In the table, 7 crystals of space group Fm-3m that contain fluorine are listed together with their Grüneisen parameter and lattice parameter a, obtained from PBEsol calculations performed in VASP. The mean atomic mass listed for each crystal is fixed by its formula rather than computed.

| crystal | Grüneisen parameter at 300 K | mean atomic mass (u) | a (Å) |
|---|---|---|---|
| NaTl2RhF6 | 2.098 | 65 | 8.46 |
| Cs2NaScF6 | 1.649 | 45 | 8.79 |
| Cs2NaInF6 | 1.638 | 52 | 8.87 |
| Cs2NaYF6 | 1.626 | 49 | 9.00 |
| Rb2NaRhF6 | 1.527 | 41 | 8.47 |
| RbKMg2F6 | 1.511 | 29 | 8.04 |
| K2MgZnF6 | 1.430 | 28 | 8.04 |

The smallest Grüneisen parameter was calculated for K2MgZnF6, 1.430, whereas NaTl2RhF6 reaches the largest Grüneisen parameter in the set, 2.098. In general, the mean atomic mass is higher where the Grüneisen parameter is larger. This does not hold for Cs2NaScF6 compared with Cs2NaInF6. With a larger Grüneisen parameter, 1.649 versus 1.638, Cs2NaScF6 nonetheless has a lower mean atomic mass, 45 u versus 52 u.